For each of 8 crystals of four elements the table gives volume per atom and minimum direct gap from HSE12s calculations run in the unnamed code.

```
crystal     structure  volume per atom (Å³)  minimum direct gap (eV)
Al4CN2O         I-42m                10.636                      3.7
Mg2SiGeSe6         R3                21.563                      1.3
CdAu2SiTe4      I-42m                30.842                      0.4
Mg2TiGeSe6         R3                22.318                      0.7
AlGaAu2O4        R-3m                11.428                      2.7
Cu2ZnSnS4         I-4                20.323                      1.7
Mg2HfGeSe6         R3                23.299                      0.9
Mg2GeSnSe6         R3                23.238                      1.0
```

A larger volume per atom generally goes with a smaller minimum direct gap here, though not in every case. The tendency fails for Mg2HfGeSe6 compared with Mg2TiGeSe6. Its volume per atom is larger (23.299 Å³ against 22.318 Å³), but its minimum direct gap is larger (0.9 eV against 0.7 eV). Of all entries, CdAu2SiTe4 reaches the largest volume per atom, 30.842 Å³, while Al4CN2O has the smallest volume per atom, 10.636 Å³.